**Crystals that contain copper, calculated effective hole mass and volume per atom**

For 11 crystals that contain copper, the table gives the effective hole mass and volume per atom, as calculated with PBE+U in VASP.

<table>
<tr><th>crystal</th><th>structure</th><th>hole mass (mₑ)</th><th>volume per atom (Å³)</th></tr>
<tr><td>InCuSeS</td><td>Cc</td><td>0.295</td><td>23.670</td></tr>
<tr><td>Cu2Ag2SO</td><td>Cmm2</td><td>0.436</td><td>19.102</td></tr>
<tr><td>CuI</td><td>zinc blende</td><td>0.454</td><td>28.833</td></tr>
<tr><td>CuAg3SO</td><td>R3m</td><td>0.479</td><td>20.570</td></tr>
<tr><td>Cu4SO</td><td>P-43m</td><td>0.621</td><td>16.367</td></tr>
<tr><td>CuBr</td><td>zinc blende</td><td>0.628</td><td>23.891</td></tr>
<tr><td>Cu2O</td><td>Pn-3m</td><td>0.667</td><td>13.090</td></tr>
<tr><td>CuCl</td><td>zinc blende</td><td>0.950</td><td>20.297</td></tr>
<tr><td>CsRbHf2Cu2N4</td><td>I-42m</td><td>1.334</td><td>19.358</td></tr>
<tr><td>K2CuSb</td><td>Cmcm</td><td>1.392</td><td>33.695</td></tr>
<tr><td>ScGaCu2O4</td><td>P-3m1</td><td>2.598</td><td>12.250</td></tr>
</table>

There is no clear relation between the volume per atom and the effective hole mass of these crystals. For the 4 crystals that contain sulfur, the effective hole mass averages 0.458 mₑ. For the remaining crystals it averages 1.146 mₑ. ScGaCu2O4 has the largest effective hole mass in the table, 2.598 mₑ, and InCuSeS the smallest, 0.295 mₑ.